# Values of minimum direct gaps across crystals of space group I-4m2

Below are calculated minimum direct gaps for 14 crystals of space group I-4m2. The method throughout is HSEsol, and the code is VASP. The atomic positions and cell shapes used here were obtained earlier with PBEsol. The mean atomic mass is not a calculated result. It follows directly from the formula.

<table>
<tr><th>crystal</th><th>minimum direct gap (eV)</th><th>mean atomic mass (u)</th></tr>
<tr><td>ZnHg2Te3</td><td>0.46</td><td>141.6</td></tr>
<tr><td>In3Sb2As</td><td>0.18</td><td>110.5</td></tr>
<tr><td>MgCd4Te3Se2</td><td>1.54</td><td>101.5</td></tr>
<tr><td>Cd5TeSe2S2</td><td>1.30</td><td>91.2</td></tr>
<tr><td>Al3Sb2As</td><td>1.57</td><td>66.6</td></tr>
<tr><td>Ga3SbP2</td><td>1.25</td><td>65.5</td></tr>
<tr><td>Hf2SiPbO8</td><td>3.80</td><td>60.0</td></tr>
<tr><td>Hf2SiSnO8</td><td>5.23</td><td>52.6</td></tr>
<tr><td>HfBN2Cl</td><td>4.41</td><td>50.6</td></tr>
<tr><td>ZrHf2SiO8</td><td>5.78</td><td>50.4</td></tr>
<tr><td>Hf2SiGeO8</td><td>6.72</td><td>48.8</td></tr>
<tr><td>Hf2TiSiO8</td><td>5.49</td><td>46.7</td></tr>
<tr><td>ZrTiO4</td><td>4.05</td><td>33.8</td></tr>
<tr><td>TiSi2C3</td><td>1.64</td><td>23.3</td></tr>
</table>

Crystals with a higher mean atomic mass tend to have a smaller minimum direct gap, though this is a tendency and not a strict rule. For Hf2SiSnO8 and TiSi2C3 the rule breaks down. The mean atomic mass is 52.6 u for Hf2SiSnO8 and 23.3 u for TiSi2C3, while the minimum direct gap is 5.23 eV for Hf2SiSnO8 and 1.64 eV for TiSi2C3, so the minimum direct gap of Hf2SiSnO8 is larger. A further exception comes from comparing ZrHf2SiO8 with ZrTiO4. For mean atomic mass, ZrHf2SiO8 reaches 50.4 u and ZrTiO4 reaches 33.8 u, so the mean atomic mass of ZrHf2SiO8 is higher. Even so, the minimum direct gap of ZrHf2SiO8 (5.78 eV) is larger than that of ZrTiO4 (4.05 eV). These results do not show whether all the crystals here can be made. Some of them exist only on paper.